# Results for crystals of space group R-3m that contain molybdenum, c-axis phonon-limited resistivity at 300 K, density of states near the Fermi level and Drude plasma energy

For 10 crystals of space group R-3m that contain molybdenum, the c-axis phonon-limited resistivity at 300 K, density of states near the Fermi level and Drude plasma energy were computed with PBEsol in the unnamed plane-wave code. The table shows them.

```
crystal	c-axis phonon-limited resistivity at 300 K (μΩ cm)	DOS within 0.2 eV of the Fermi level (states/eV per atom)	Drude plasma energy (eV)
Ti3Mo2	32.99	1.3	4.30
Zr3Mo2	30.58	1.0	4.25
RuMo	19.55	1.0	8.74
Ti2Mo3	23.20	0.9	4.36
V3Mo2	11.46	0.9	5.84
Ta3Mo2	10.55	0.7	6.07
Nb2Mo3	5.38	0.6	7.45
W3Mo2	5.34	0.5	7.93
Ta2Mo3	6.34	0.5	6.57
MoB2	6.17	0.3	6.23
```

As a tendency, a higher c-axis phonon-limited resistivity at 300 K goes with a higher density of states near the Fermi level. Compare Ta2Mo3 with Nb2Mo3: c-axis phonon-limited resistivity at 300 K 6.34 μΩ cm against 5.38 μΩ cm, density of states near the Fermi level 0.5 states/eV per atom against 0.6 states/eV per atom. The c-axis phonon-limited resistivity at 300 K of Ta2Mo3 is higher, and still its density of states near the Fermi level is lower. Of the crystals in the table, Ti3Mo2 has the highest density of states near the Fermi level, 1.3 states/eV per atom, and MoB2 the lowest density of states near the Fermi level, 0.3 states/eV per atom.